**Calculated density and volume per atom of crystals that contain hydrogen**

For 9 crystals that contain hydrogen we have calculated the density and volume per atom with PBEsol+D3(BJ), using VASP 6.6.1, and the results are collected in the following table. The mean atomic mass needs no calculation of this kind, since the formula determines it.

| crystal | structure | density (g/cm³) | volume per atom (Å³) | mean atomic mass (u) |
|---|---|---|---|---|
| LiH | rock salt | 0.9 | 7.2 | 4 |
| MgH2 | fluorite | 1.7 | 8.5 | 9 |
| RbBH4 | F-43m | 2.2 | 12.7 | 17 |
| GaHO2 | Pmn2_1 | 5.5 | 7.7 | 26 |
| LaH3 | Fm-3m | 5.9 | 10.1 | 35 |
| HfH3 | I4/mmm | 11.4 | 6.6 | 45 |
| HfH3 | Cu3Au type | 10.9 | 6.9 | 45 |
| LuH2 | fluorite | 9.9 | 9.9 | 59 |
| Mo3Te6H | Cm | 8.3 | 21.2 | 105 |

As a broad tendency, the crystals with the higher density are also those with the higher mean atomic mass, but the tendency admits exceptions. Exceptions exist, and HfH3 (I4/mmm) and Mo3Te6H provide one. Although HfH3 (I4/mmm) has the higher density of the two, 11.4 g/cm³ against 8.3 g/cm³, its mean atomic mass of 45 u is lower than that of Mo3Te6H, 105 u. Density is the mean atomic mass divided by the volume per atom. The atoms of Mo3Te6H are heavier than those of HfH3 (I4/mmm), but they also occupy more room, 21.2 Å³ against 6.6 Å³, and by enough to make Mo3Te6H the less dense crystal. The highest density in the table belongs to HfH3 (I4/mmm) (11.4 g/cm³), the lowest to LiH (0.9 g/cm³).